For 9 crystals of space group P4/mmm we list here the volume per atom and maximum atomic spin moment, which were obtained from calculations with LDA, carried out in VASP. As is usual for LDA, the volumes here are likely to be slightly smaller than measured, and the densities correspondingly slightly too high.

```
crystal    volume per atom (Å³)  max. spin moment of an atom (μB)
Fe2SnPbO6                  10.4                             2.010
AlCo6W                     10.6                             0.337
TiMnPb2O6                  11.3                             2.546
La2ScFeO6                  11.7                             2.000
Ba2TaRuO6                  12.9                             0.331
SrFeSO2                    13.4                             2.634
Fe2Pd9Pt                   13.8                             3.108
Mn3FePt12                  14.2                             3.565
MnZnTe2                    21.6                             3.694
```

Among these crystals the maximum atomic spin moment is largest for MnZnTe2, at 3.694 μB, and smallest for Ba2TaRuO6, at 0.331 μB. The volume per atom broadly follows the maximum atomic spin moment, so that crystals whose maximum atomic spin moment is larger tend to have a volume per atom that is larger too. A departure from this tendency is seen for Fe2SnPbO6 and Ba2TaRuO6. Of the two, Fe2SnPbO6 has the larger maximum atomic spin moment, 2.010 μB compared with 0.331 μB, whereas its volume per atom, 10.4 Å³, is smaller than the 12.9 Å³ of Ba2TaRuO6. The 3 crystals that contain manganese have a mean maximum atomic spin moment of 3.268 μB, whereas the others average 1.737 μB.